Crystals of three elements and their calculated longitudinal speed of sound, shear modulus, bulk modulus and Debye temperature

The table below lists the longitudinal speed of sound, shear modulus, bulk modulus and Debye temperature of 11 crystals of three elements, calculated at the PBEsol level with VASP 6.6.1.

| crystal | structure | longitudinal speed of sound (km/s) | shear modulus (GPa) | bulk modulus (GPa) | elastic Debye temperature (K) |
|---|---|---|---|---|---|
| Rb4Br3Cl | Pm-3m | 2.71 | 7.2 | 14 | 145.30 |
| Mg3GaAs | Pm-3m | 4.47 | 15.0 | 39 | 259.38 |
| BaCd3O4 | Pm-3m | 4.70 | 39.0 | 112 | 310.35 |
| LuTiH4 | P4/mmm | 5.17 | 59.5 | 119 | 461.35 |
| CuSbN2 | I-42d | 5.44 | 41.5 | 143 | 353.26 |
| Sr3CdO4 | Pm-3m | 5.60 | 59.3 | 101 | 423.00 |
| GaRu2P | P2_1 | 5.78 | 85.7 | 198 | 424.01 |
| Al4CoOs3 | Im-3m | 5.79 | 117.1 | 237 | 445.54 |
| ZnSO4 | F-43m | 6.28 | 9.0 | 78 | 250.07 |
| Ti4Al3Cu | I4/mmm | 6.73 | 62.3 | 124 | 493.82 |
| ZrV3C4 | Pm-3m | 9.38 | 194.5 | 285 | 863.30 |

The longitudinal speed of sound ranges from 2.71 km/s for Rb4Br3Cl to 9.38 km/s for ZrV3C4. Across the table, the longitudinal speed of sound generally follows the shear modulus: where the shear modulus is higher, the longitudinal speed of sound is usually higher too. This trend does not hold for every pair, however. Of LuTiH4 and ZnSO4, LuTiH4 has the higher shear modulus (59.5 GPa against 9.0 GPa), yet its longitudinal speed of sound (5.17 km/s) is lower than that of ZnSO4 (6.28 km/s).